## Bulk modulus, mean nearest-neighbour distance and shear modulus for a set of crystals that contain phosphorus

The table lists bulk modulus, mean nearest-neighbour distance and shear modulus for 17 crystals that contain phosphorus, calculated with PET-OMAD-S in UPET.

| crystal | structure | bulk modulus (GPa) | mean nearest-neighbour distance (Å) | shear modulus (GPa) |
|---|---|---|---|---|
| BSbAsP | R3m | 65.88 | 2.1384 | 27.09 |
| AlGa3Sb3P | Pm | 54.50 | 2.5087 | 28.47 |
| AlIn6BP6N2 | Imm2 | 84.72 | 2.1562 | 39.00 |
| GaIn4BP6 | Cm | 74.09 | 2.3257 | 37.06 |
| WBiP | Pmn2_1 | 115.65 | 2.5305 | 50.74 |
| CuPd5As2P2 | Fmm2 | 123.09 | 2.3678 | 20.56 |
| La2AsP | P4/mmm | 76.16 | 3.0378 | 16.16 |
| La4PSe3 | Pm-3m | 75.37 | 3.0074 | 21.52 |
| GaIn4Sb4P | Imm2 | 44.92 | 2.6618 | 19.77 |
| Nb6As5P | C2 | 159.50 | 2.5689 | 77.95 |
| B12BiSb2As3P6 | Pm | 135.93 | 2.0256 | 99.04 |
| In4SbAs2P | I-42m | 53.56 | 2.6087 | 25.16 |
| In2SbP | R-3m | 60.87 | 2.8099 | 22.95 |
| GaRu2P | P2_1 | 182.29 | 2.3309 | 87.95 |
| ZnIn4P4S | R3m | 64.25 | 2.4743 | 30.47 |
| AlGaIn5BP8 | Pm | 72.98 | 2.3312 | 35.16 |
| K2AgP | Cmcm | 23.50 | 2.8720 | 13.30 |

Sorting by shear modulus roughly reverses the order by mean nearest-neighbour distance, with smaller mean nearest-neighbour distances mostly among crystals of higher shear modulus. The tendency fails for Nb6As5P compared with BSbAsP. Its shear modulus is higher (77.95 GPa against 27.09 GPa), but its mean nearest-neighbour distance is larger (2.5689 Å against 2.1384 Å). The mean nearest-neighbour distance ranges from 2.0256 Å for B12BiSb2As3P6 to 3.0378 Å for La2AsP.